## Density and formation energy across a set of crystals that contain bromine

Using the unnamed code at the r2SCAN level, we computed the density and formation energy of 10 crystals that contain bromine. The table collects these results.

| crystal | density (g/cm³) | formation energy (eV/atom) |
|---|---|---|
| Ac4BrCl3O4 (I4mm) | 7.3 | −3.4766 |
| Y2Bi3SbBr2O8 (I4mm) | 7.4 | −2.2021 |
| Na5BrCl4 (I4/mmm) | 2.4 | −2.0500 |
| CsRb3Pb4Br12 (Pm) | 4.9 | −1.5910 |
| Cs2InAgBr3Cl3 (Cmmm) | 4.3 | −1.5335 |
| Cs2WBr3Cl3 (R-3m) | 4.5 | −1.4827 |
| Cs2AuSbBr6 (P4/mmm) | 4.9 | −1.2087 |
| RbFeBr4 (P4/mmm) | 3.6 | −1.1589 |
| ZnHgAsBr (R3m) | 6.4 | −0.3785 |
| AgBr (CsCl type) | 6.9 | −0.3676 |

We looked for a link between the density and the formation energy in this table and found none that is clear. Of the crystals in the table, AgBr has the highest formation energy, −0.3676 eV/atom, and Ac4BrCl3O4 has the lowest, −3.4766 eV/atom.

Compare Ac4BrCl3O4 and Y2Bi3SbBr2O8. The density hardly differs (7.3 g/cm³ against 7.4 g/cm³), while the formation energy differs clearly (−3.4766 eV/atom against −2.2021 eV/atom). Split the table into the 4 crystals that contain chlorine and the rest. The mean formation energy is −2.1357 eV/atom in the first group and −1.1511 eV/atom in the second.